The degree of spin polarisation near the Fermi level and density of states near the Fermi level of 8 crystals of space group P4mm were computed at the rSCAN level with VASP. The table below gives the results. The crystal structures had been relaxed with PBE before these calculations. Unlike the other columns, the mean atomic mass came from the formula rather than from the calculations.

| crystal | mean atomic mass (u) | degree of spin polarisation (%) | DOS within 0.2 eV of the Fermi level (states/eV per atom) |
|---|---|---|---|
| MnZnNiSn | 74 | 30.27 | 0.456 |
| ZnCoNiSn | 75 | 8.69 | 0.457 |
| MnFeNi3Pt3 | 109 | 35.85 | 0.526 |
| MnFeNi3Pd3 | 76 | 45.35 | 0.559 |
| MnFeCo3Ni3 | 58 | 54.43 | 0.689 |
| Ni2PdPt | 105 | 61.29 | 0.956 |
| FeNi2Pt | 92 | 67.58 | 1.040 |
| CoNi2Pt | 93 | 70.90 | 1.135 |

The degree of spin polarisation near the Fermi level was highest for CoNi2Pt, with 70.90 %, and lowest for ZnCoNiSn, with 8.69 %. Crystals with a higher degree of spin polarisation near the Fermi level mostly had a higher density of states near the Fermi level as well. Against this, MnZnNiSn had a higher degree of spin polarisation near the Fermi level than ZnCoNiSn (30.27 % and 8.69 %), while its density of states near the Fermi level was lower (0.456 states/eV per atom and 0.457 states/eV per atom). The mean degree of spin polarisation near the Fermi level was 58.91 % for the 4 crystals that contain platinum and 34.69 % for all other entries.